# Computed volume per atom and Young's modulus: crystals of three elements

For 10 crystals of three elements, volume per atom and Young's modulus were calculated with EAM in LAMMPS 22 Jul 2025 and are tabulated below.

```
crystal,volume per atom (Å³),Young's modulus (GPa)
Fe2NiPd (Pmm2),12.518,115
Co5CuAg2 (P3m1),12.922,121
Cu3AgPt2 (P3m1),13.451,124
Fe2CoNi (Cm),11.321,125
AlCuPt2 (P3m1),14.272,128
Fe2Co3Ag3 (Pmmm),13.828,132
CuAgPt (P3m1),14.372,136
Co2NiCu (I4/mmm),11.228,181
CoNi2Cu (R-3m),11.177,194
AlPtW6 (Pm-3),16.710,329
```

With 329 GPa, AlPtW6 tops the table in Young's modulus. At the bottom is Fe2NiPd, with 115 GPa. In this set, the volume per atom does not follow the Young's modulus in any clear way.